Here we look at 9 crystals of three elements. For each one, the elastic constant C13 and shear modulus were computed with PET-OMat-S, using UPET 0.3.1, and the results are collected in the table.

```
crystal	structure	C13 (GPa)	shear modulus (GPa)
Bi2TeSe	R-3m	36	15.1
MgSnAs2	R3m	23	17.6
Sc3V3N8	P-6	98	20.1
GdLuTe2	R-3m	56	20.4
GaGeN2	P6_3/mmc	69	67.6
Nb2Al3Ni	P6_3/mmc	92	107.5
CrFe3Si4	R3	101	125.5
ZrHfN2	P4/mmm	119	131.7
CrMo3N4	P-3m1	193	192.3
```

Sort the rows by shear modulus and the elastic constant C13 mostly climbs along with it, so a higher shear modulus usually means a higher elastic constant C13. GaGeN2 and Sc3V3N8 run against this tendency. GaGeN2 has the higher shear modulus of the two (67.6 GPa and 20.1 GPa), while its elastic constant C13 is lower (69 GPa and 98 GPa).